Table of change in volume per atom, distance to the site's neighbours and substitution energy for point defects in crystals that contain antimony

Here are the change in volume per atom, distance to the site's neighbours and substitution energy of 8 point defects in crystals that contain antimony, as obtained from MACE-MPA-0 calculations with MACE.

```
crystal	crystal structure	defect	change in volume (%)	mean distance to neighbours (Å)	substitution energy (eV)
Sb4Te4SeS	P1	As-doped, cell of 30 atoms	-0.982	2.757	0.516
In3Sb2As	P3m1	Mg-doped, cell of 24 atoms	-0.865	2.744	-0.292
BaZnSnSb2	Cmc2_1	S-doped, cell of 30 atoms	-0.452	3.193	-0.901
NbFeSb	half-Heusler	Ti-doped, cell of 24 atoms	-0.027	2.569	-0.515
Ga7Sb3As4	R3	Se-doped, cell of 28 atoms	0.735	2.617	-0.079
Ba2ZnSb2	Ibam	Au-doped, cell of 30 atoms	0.364	2.891	0.088
Ga3InSb4	R3m	Te-doped, cell of 32 atoms	0.421	2.798	-0.162
AlIn2Sb3	I-4m2	Ga-doped, cell of 30 atoms	0.049	2.723	-0.005
```

The extremes of the change in volume per atom are Se-doped Ga7Sb3As4 at 0.735 % and As-doped Sb4Te4SeS at -0.982 %. For this set, knowing the change in volume per atom tells you little about the distance to the site's neighbours.